I computed the density, band gap and volume per atom for 7 crystals of space group I-4 with rev-vdW-DF2, using VASP, and collect the results in the following table.

| crystal | density (g/cm³) | band gap (eV) | volume per atom (Å³) |
|---|---|---|---|
| ZnGa2S4 | 3.8 | 2.26 | 20.808 |
| Mg2SiSnN4 | 4.2 | 2.06 | 12.356 |
| GaN5O14 | 2.4 | 1.47 | 12.502 |
| LiCoPO4 | 3.2 | 0.92 | 11.906 |
| Mg2SiSnSb4 | 4.3 | 0.56 | 32.840 |
| CdCuAgGeTe4 | 5.9 | 0.00 | 30.574 |
| In2CuAgSe4 | 5.6 | 0.00 | 26.555 |

The volume per atom ranges from 11.906 Å³ for LiCoPO4 up to 32.840 Å³ for Mg2SiSnSb4. In most cases, the crystal with the higher density also has the larger volume per atom. I note an exception in Mg2SiSnN4 and ZnGa2S4: Mg2SiSnN4 has the higher density (4.2 g/cm³, against 3.8 g/cm³ for ZnGa2S4), while its volume per atom of 12.356 Å³ is smaller than the 20.808 Å³ of ZnGa2S4. Density follows from two numbers: the mean atomic mass and the volume per atom. Taking u and Å³ as units, the factor 1.6605 converts the ratio to g/cm³.